Below are the maximum zone-centre phonon frequency without LO shift and longitudinal speed of sound of 9 crystals that contain silver. They come from PBEsol calculations in Quantum ESPRESSO 7.5.

```
crystal    structure  max. phonon at Γ, no LO shift (cm⁻¹)  longitudinal speed of sound (km/s)
LiCo2AgO4       C2/m                                561.71                                5.37
LaAgF4          R-3m                                398.73                                3.93
LiAlAg2      Heusler                                368.42                                4.48
Na3AgO         Pm-3m                                343.34                                4.16
RbAgS         P4/nmm                                221.04                                3.14
TlAgSe2        I-42d                                177.74                                3.12
InAgSe2         R-3m                                164.09                                3.72
TlAgTe          Pnma                                144.31                                2.61
LaAg       CsCl type                                103.41                                3.16
```

The longitudinal speed of sound largely follows the maximum zone-centre phonon frequency without LO shift. Crystals with a higher maximum zone-centre phonon frequency without LO shift mostly show a higher longitudinal speed of sound. An exception is RbAgS. Its maximum zone-centre phonon frequency without LO shift of 221.04 cm⁻¹ is higher than the 164.09 cm⁻¹ of InAgSe2. Its longitudinal speed of sound of 3.14 km/s is lower than the 3.72 km/s of InAgSe2. The maximum zone-centre phonon frequency without LO shift ranges from 103.41 cm⁻¹ for LaAg to 561.71 cm⁻¹ for LiCo2AgO4.